# Density, volume per atom and formation energy of crystals of space group C222 that contain tin

We calculate the density, volume per atom and formation energy of 10 crystals of space group C222 that contain tin. We use PET-MAD-S 1.6 and run the calculations in UPET. The table below shows the results. Mean atomic mass is a property of the formula. It is not an output of the calculations.

```
crystal,density (g/cm³),volume per atom (Å³),formation energy (eV/atom),mean atomic mass (u)
AuHgSn8,8.462,26.4,0.13,134.7
AuPdSn8,8.362,24.9,-0.06,125.3
CuAuSn8,8.103,24.8,0.09,121.0
CuAgSn8,7.478,24.9,0.14,112.1
CuPdSn8,7.700,24.1,0.00,112.0
Sc4GeSnTe8,5.434,30.4,-0.98,99.4
SiGeSn2,6.212,22.6,0.38,84.5
Si2Ge3Sn,4.601,23.6,0.05,65.5
Sc2GeSnSb2S8,4.097,22.6,-0.86,55.8
Si4GeSn,3.684,22.8,0.09,50.6
```

The mean volume per atom is 23.0 Å³ for the 3 crystals that contain silicon and 25.4 Å³ for all others. The table shows a trend. The volume per atom is usually larger in crystals whose mean atomic mass is higher. An exception is CuAuSn8 against Sc4GeSnTe8: CuAuSn8 has the higher mean atomic mass of the two (121.0 u against 99.4 u), yet its volume per atom of 24.8 Å³ is smaller than that of Sc4GeSnTe8 (30.4 Å³).